Here are 8 crystals that contain aluminium, and for each one we've got the lattice thermal conductivity at 300 K and mean nearest-neighbour distance, computed with r2SCAN using the unnamed plane-wave code.

```json
[
  {"crystal": "AlGa2In2P5 (I-4m2)", "lattice thermal conductivity at 300 K (W/(m K))": 35.83, "mean nearest-neighbour distance (Å)": 2.412},
  {"crystal": "Al3InN4 (Pmm2)", "lattice thermal conductivity at 300 K (W/(m K))": 84.59, "mean nearest-neighbour distance (Å)": 1.921},
  {"crystal": "Al2Ga2SbP3 (Amm2)", "lattice thermal conductivity at 300 K (W/(m K))": 27.32, "mean nearest-neighbour distance (Å)": 2.404},
  {"crystal": "AlN (rock salt)", "lattice thermal conductivity at 300 K (W/(m K))": 76.09, "mean nearest-neighbour distance (Å)": 2.020},
  {"crystal": "AlIn4Sb5 (R3m)", "lattice thermal conductivity at 300 K (W/(m K))": 12.03, "mean nearest-neighbour distance (Å)": 2.784},
  {"crystal": "AlGa3P4 (Amm2)", "lattice thermal conductivity at 300 K (W/(m K))": 52.01, "mean nearest-neighbour distance (Å)": 2.363},
  {"crystal": "Al2Ga4Sb3P3 (P3m1)", "lattice thermal conductivity at 300 K (W/(m K))": 17.96, "mean nearest-neighbour distance (Å)": 2.460},
  {"crystal": "Al2In3As5 (I-4m2)", "lattice thermal conductivity at 300 K (W/(m K))": 15.83, "mean nearest-neighbour distance (Å)": 2.554}
]
```

Of all the crystals listed, AlIn4Sb5 comes out with the largest mean nearest-neighbour distance, 2.784 Å, while Al3InN4 has the smallest, 1.921 Å. Lattice thermal conductivity at 300 K and mean nearest-neighbour distance mostly pull in opposite directions in this table. One exception is AlGa2In2P5 against Al2Ga2SbP3: AlGa2In2P5 has the higher lattice thermal conductivity at 300 K (35.83 W/(m K) versus 27.32 W/(m K)), but its mean nearest-neighbour distance is larger, 2.412 Å versus 2.404 Å.